A table of crystals of four elements with their shear modulus and longitudinal speed of sound

We list below the shear modulus and longitudinal speed of sound of 13 crystals of four elements. None of these numbers is measured: all come from PET-OMat-S calculations run in UPET 0.3.1.

```
crystal      structure  shear modulus (GPa)  longitudinal speed of sound (km/s)
CrAlMo4N6           R3                  163                                 8.2
B8SbAsP6          Amm2                  130                                 9.0
NbCoRhRu          Pmmm                  124                                 6.1
ZrTiCr2N4       P4/mmm                  120                                 7.6
TaWSi2Ge2           C2                   96                                 5.4
MnNi2Pt3Ru2       Cmmm                   95                                 4.4
HfFePdSi2        I-4m2                   77                                 5.6
Zn2AlAgS4        I-42m                   27                                 5.1
Sn3PbSe3S       P4/mmm                   23                                 3.5
Zn7Hg2Te6S3         Cm                   20                                 3.6
LaInRh2Bi         I4mm                   17                                 3.3
PdSnTe2S2         P2/m                   16                                 2.9
GaCuAg5Sn         Amm2                   14                                 3.2
```

Crystals with a higher shear modulus mostly have a higher longitudinal speed of sound as well. CrAlMo4N6 and B8SbAsP6 go against this. Although CrAlMo4N6 has the higher shear modulus of the two (163 GPa and 130 GPa), its longitudinal speed of sound of 8.2 km/s is lower than the 9.0 km/s of B8SbAsP6. Averaged over the 3 crystals that contain tin, the longitudinal speed of sound is 3.2 km/s, compared with 5.8 km/s for the remaining crystals.